This table holds calculated distance to the site's neighbours, change in volume per atom and density of states near the Fermi level for 16 point defects in crystals that contain phosphorus. I ran the calculations in VASP 6.6.1 at the PBEsol level.

| crystal | crystal structure | defect | mean distance to neighbours (Å) | change in volume (%) | DOS within 0.4 eV of the Fermi level (states/eV per atom) |
|---|---|---|---|---|---|
| BaPtP | P2_13 | 25% Te | 2.6803 | 6.92 | 0.4 |
| WMoAs2P2 | Cm | 12.5% Te | 2.6393 | 2.05 | 0.3 |
| Al2In2PN3 | Pmm2 | Pb-doped, cell of 32 atoms | 2.5123 | 2.96 | 0.2 |
| Mo2As3P | Cm | 5.56% Si | 2.7191 | -0.42 | 0.3 |
| Nb3AsP2 | Imm2 | 16.7% Pb | 2.7254 | 1.53 | 0.3 |
| In4Sb2AsP | Cm | 25% Si, +3% biaxial strain in the (001) plane | 2.6089 | -3.21 | 0.2 |
| Ta2WMoP4 | Cm | 8.33% As | 2.5377 | 0.88 | 0.4 |
| TiMoP2 | Imm2 | As-doped, cell of 36 atoms | 2.5232 | 0.67 | 0.3 |
| In3Sb2P | P3m1 | Te-doped, cell of 24 atoms | 2.9040 | 1.31 | 0.1 |
| B3PN2 | P3m1 | Ge-doped, cell of 24 atoms | 1.9513 | 0.61 | 0.1 |
| Ga6PN5 | P3m1 | 20% O | 2.0370 | 3.04 | 0.1 |
| ScP | rock salt | 6.25% Zr | 2.6245 | -0.18 | 0.2 |
| BaPd2P2 | Fmmm | Se-doped, cell of 30 atoms | 2.5433 | 0.89 | 0.4 |
| InPd5P | P4/mmm | As-doped, cell of 28 atoms | 2.4642 | 1.07 | 0.2 |
| B7P2N5 | R3m | 3.57% Si | 1.7776 | 0.53 | 0.1 |
| InBP2 | P3m1 | Cd-doped, cell of 36 atoms | 2.4510 | -1.08 | 0.2 |

The change in volume per atom ranges from -3.21 % for In4Sb2AsP with 25% Si to 6.92 % for BaPtP with 25% Te. In these data the distance to the site's neighbours shows no clear dependence on the change in volume per atom.